Refractive index, elastic constant C44 and volume per atom of crystals of space group P6_3/mmc from calculation

Calculations with PBE in VASP supply the refractive index, elastic constant C44 and volume per atom of 15 crystals of space group P6_3/mmc, and the table collects the results.

```json
[
  {"crystal": "AlInO3", "long-wavelength refractive index": 1.99, "C44 (GPa)": 111, "volume per atom (Å³)": 11.250},
  {"crystal": "YGaO3", "long-wavelength refractive index": 2.06, "C44 (GPa)": 101, "volume per atom (Å³)": 12.724},
  {"crystal": "GaBiO3", "long-wavelength refractive index": 2.44, "C44 (GPa)": 85, "volume per atom (Å³)": 13.953},
  {"crystal": "Hf2SN2", "long-wavelength refractive index": 2.94, "C44 (GPa)": 75, "volume per atom (Å³)": 14.287},
  {"crystal": "ScInO3", "long-wavelength refractive index": 2.16, "C44 (GPa)": 62, "volume per atom (Å³)": 13.234},
  {"crystal": "Mg2In2O5", "long-wavelength refractive index": 2.02, "C44 (GPa)": 45, "volume per atom (Å³)": 13.389},
  {"crystal": "LiAlC", "long-wavelength refractive index": 3.12, "C44 (GPa)": 41, "volume per atom (Å³)": 12.087},
  {"crystal": "GaCuO2", "long-wavelength refractive index": 2.41, "C44 (GPa)": 30, "volume per atom (Å³)": 11.437},
  {"crystal": "Li3As", "long-wavelength refractive index": 2.75, "C44 (GPa)": 21, "volume per atom (Å³)": 16.062},
  {"crystal": "LiBeAs", "long-wavelength refractive index": 3.32, "C44 (GPa)": 17, "volume per atom (Å³)": 15.685},
  {"crystal": "GaAgO2", "long-wavelength refractive index": 2.47, "C44 (GPa)": 16, "volume per atom (Å³)": 12.517},
  {"crystal": "Li3Sb", "long-wavelength refractive index": 2.88, "C44 (GPa)": 16, "volume per atom (Å³)": 19.754},
  {"crystal": "LiBeSb", "long-wavelength refractive index": 3.84, "C44 (GPa)": 11, "volume per atom (Å³)": 19.621},
  {"crystal": "LiBeBi", "long-wavelength refractive index": 4.20, "C44 (GPa)": 8, "volume per atom (Å³)": 21.182},
  {"crystal": "BaLiPdH3", "long-wavelength refractive index": 2.58, "C44 (GPa)": 8, "volume per atom (Å³)": 14.968}
]
```

Going down a group for one element while keeping the rest fixed, as in LiBeAs 17 GPa, LiBeSb 11 GPa, LiBeBi 8 GPa, the elastic constant C44 decreases steadily. Crystals with a higher elastic constant C44 tend to have a lower refractive index, although this is a tendency rather than a strict rule. LiAlC and GaAgO2 run against this tendency. LiAlC has the higher elastic constant C44 (41 GPa against 16 GPa), while its refractive index of 3.12 is higher than the 2.47 of GaAgO2. Grouping the table in two, the 7 crystals that contain lithium reach a mean elastic constant C44 of 17 GPa, and the other crystals one of 66 GPa.